**Calculated minimum direct gap and mean nearest-neighbour distance of sheets that contain selenium**

We calculate the minimum direct gap and mean nearest-neighbour distance of 11 sheets that contain selenium with PBE+D3(BJ) in GPAW 26.7.0, and the following table reports the results.

```
crystal                            form  minimum direct gap (eV)  mean nearest-neighbour distance (Å)
PtSeS               parallel, S over Pt                    1.131                                2.444
PtSe2           turned 180°, Se over Se                    1.036                                2.516
Al2TeSe         turned 180°, Se over Te                    1.750                                2.550
Al2SeS                         3 layers                    2.420                                2.385
BiSbSe3         turned 180°, Se over Bi                    0.474                                2.858
MoSeS            turned 180°, S over Se                    0.984                                2.446
SnSeS            turned 180°, S over Se                    1.024                                2.636
ZrSe2                          4 layers                    1.019                                2.683
ZrSnSe3S                       2 layers                    0.866                                2.633
WSeS      turned 180°, Se over a hollow                    1.177                                2.454
MoTeSe       parallel, Se over a hollow                    0.762                                2.596
```

The mean nearest-neighbour distance spans a range from 2.385 Å for Al2SeS to 2.858 Å for BiSbSe3. On the whole, the minimum direct gap falls as the mean nearest-neighbour distance rises, although the trend admits exceptions. Compare Al2TeSe with MoSeS. The mean nearest-neighbour distance of Al2TeSe is larger (2.550 Å against 2.446 Å), while its minimum direct gap is larger (1.750 eV against 0.984 eV).